For 11 crystals of space group I4_1/amd we calculated the band gaps with PBE in SIESTA, and the results are gathered in the table below. The mean atomic mass is not a result of the calculations but follows directly from the chemical formula.

```
crystal,mean atomic mass (u),band gap (eV)
BiPO4,50.7,4.13
CaWO4,48.0,4.25
YGaN2,46.7,1.67
HfSnO4,60.2,2.19
WB,97.3,0.00
Ti2N,36.6,0.00
NaLuO2,57.5,3.77
MgCr2O4,27.5,1.49
CaMoO4,33.3,3.57
CaCrO4,26.0,2.25
NiCu,61.1,0.00
```

In this table the band gap and the mean atomic mass show no clear relation to each other. As is common for PBE, the calculated band gaps are usually below the measured ones.